For 16 crystals that contain germanium, this entry gives density and bulk modulus as obtained from SevenNet-l3i5 calculations in SevenNet 0.13.0. Mean atomic masses in the table come directly from the formulas, not from the calculations.

```
crystal,density (g/cm³),bulk modulus (GPa),mean atomic mass (u)
Zr4GeO10 (R-3m),6.01,228,40
TiGe2SnO6 (P4/mmm),5.47,186,41
K2Ge2CS (P3m1),3.45,39,45
Zn2WGeO6 (R3),6.42,96,48
Si7Ge3Sn2 (Cm),3.85,64,54
CoNiSiGe (Pmn2_1),7.18,166,55
CoNiSiGe (Pmm2),7.36,166,55
Si5GeSn2 (Pm),3.86,71,56
V4Co2Ni2SiGe3 (Fmm2),6.74,211,57
SrMgGe (half-Heusler),3.47,39,62
MgGeAs2 (Pna2_1),4.00,55,62
Zn2SiGeAs4 (Ama2),4.78,58,66
Ti2NbVGe8 (C222),7.13,115,68
Zr3Co3SiGe2 (P-6),7.52,160,69
HfSi4Ge6Sn (C222),4.91,71,70
NiPtSiGe (P2_1/m),10.11,144,89
```

A higher bulk modulus goes, on the whole, with a higher density. Against the trend, Zr4GeO10 combines a higher bulk modulus than NiPtSiGe (228 GPa versus 144 GPa) with a lower density (6.01 g/cm³ versus 10.11 g/cm³). A mean bulk modulus of 176 GPa holds for the 4 crystals that contain cobalt. For the remaining crystals it is 97 GPa.